### Crystals that contain sulfur: band gap, maximum zone-centre phonon frequency without LO shift and volume per atom

We calculated the band gap, maximum zone-centre phonon frequency without LO shift and volume per atom of 10 crystals that contain sulfur with r2SCAN+D3(BJ), using the unnamed code, and the results are listed below.

```
crystal             band gap (eV)  max. phonon at Γ, no LO shift (cm⁻¹)  volume per atom (Å³)
InS (P-6m2)                  1.24                                   296                  26.4
Mg4CdSe4S (Imm2)             2.78                                   355                  25.6
Sb2S3 (Pnma)                 1.49                                   345                  24.6
SnS2 (CdI2 type)             1.76                                   345                  23.0
HfS2 (R-3m)                  1.27                                   336                  22.9
HfS2 (Fd-3m)                 0.87                                   341                  22.6
As2S3 (C2/m)                 1.01                                   357                  21.7
ZnAg2SiS4 (Pmn2_1)           1.91                                   536                  20.4
TaS2 (R3m)                   0.00                                   407                  19.4
AlAgS2 (P3m1)                2.37                                   454                  18.0
```

The highest maximum zone-centre phonon frequency without LO shift in the table belongs to ZnAg2SiS4 (536 cm⁻¹). The lowest maximum zone-centre phonon frequency without LO shift belongs to InS (296 cm⁻¹). If you compare pairs of crystals, the one with the higher maximum zone-centre phonon frequency without LO shift mostly has the smaller volume per atom. Compare Mg4CdSe4S with HfS2 (R-3m): Mg4CdSe4S has a higher maximum zone-centre phonon frequency without LO shift (355 cm⁻¹ versus 336 cm⁻¹), and still its volume per atom of 25.6 Å³ is larger than the 22.9 Å³ of HfS2 (R-3m).